Crystals that contain iodine: effective electron mass and minimum direct gap

We calculated the effective electron mass and minimum direct gap of 12 crystals that contain iodine with mBJ, using VASP, and collected the results in the table. All structures had first been relaxed with a separate method, PBEsol. The formula alone determines the mean atomic mass, so that column is not a result of the calculations.

```
crystal              electron mass (mₑ)  minimum direct gap (eV)  mean atomic mass (u)
KNaI2O8 (R-3m)                    1.032                     5.00                    37
CsNaI2O8 (R-3m)                   1.021                     4.97                    45
RbNaI2O8 (R-3m)                   0.999                     4.97                    41
BaIF (P4/nmm)                     0.529                     4.90                    94
Sc2BiIO4 (P4/mmm)                 1.024                     3.20                    61
SrLi4Se2I2 (P4/mmm)               0.621                     2.93                    59
Ca2PI (R-3m)                      0.519                     2.47                    60
LuCuPI (P3m1)                     0.485                     2.28                    99
ZnHgPI (Pmm2)                     0.239                     2.05                   106
Mg2AsI (P3m1)                     0.262                     1.70                    63
Cs2SnPbI6 (P4/m)                  0.183                     1.22                   135
Cd2PI (R3m)                       0.204                     0.94                    96
```

The effective electron mass ranges from 0.183 mₑ for Cs2SnPbI6 up to 1.032 mₑ for KNaI2O8. Crystals with a larger minimum direct gap mostly have a larger effective electron mass as well. One pair that goes against it is RbNaI2O8 (minimum direct gap 4.97 eV, effective electron mass 0.999 mₑ) and Sc2BiIO4 (minimum direct gap 3.20 eV, effective electron mass 1.024 mₑ). RbNaI2O8 has the larger minimum direct gap, yet its effective electron mass is smaller. A similar minimum direct gap does not mean a similar effective electron mass. RbNaI2O8 and BaIF have a minimum direct gap of 4.97 eV and 4.90 eV, but an effective electron mass of 0.999 mₑ and 0.529 mₑ.